Calculations with RPBE+D3 in GPAW 26.7.0 were carried out for 6 crystals that contain gallium, and the resulting volume per atom and formation energy are collected below. The mean atomic mass is not a result of the calculations but follows from the formula.

```
crystal,volume per atom (Å³),formation energy (eV/atom),mean atomic mass (u)
AlGaO3 (R3c),9.491,-2.3173,28.9
GaSe (P6_3/mmc),25.489,-0.6245,74.3
AlGaIn2O6 (R3),11.278,-1.8528,42.2
GaSe (P6_3mc),25.463,-0.6245,74.3
GaP (rock salt),17.168,-0.0631,50.3
Li2LaGa (Heusler),21.052,-0.3778,55.6
```

The mean atomic mass and the volume per atom tend to rise together, with a higher mean atomic mass usually accompanied by a larger volume per atom. Of the crystals listed, GaSe (P6_3/mmc) has the largest volume per atom, at 25.489 Å³, and AlGaO3 the smallest, at 9.491 Å³.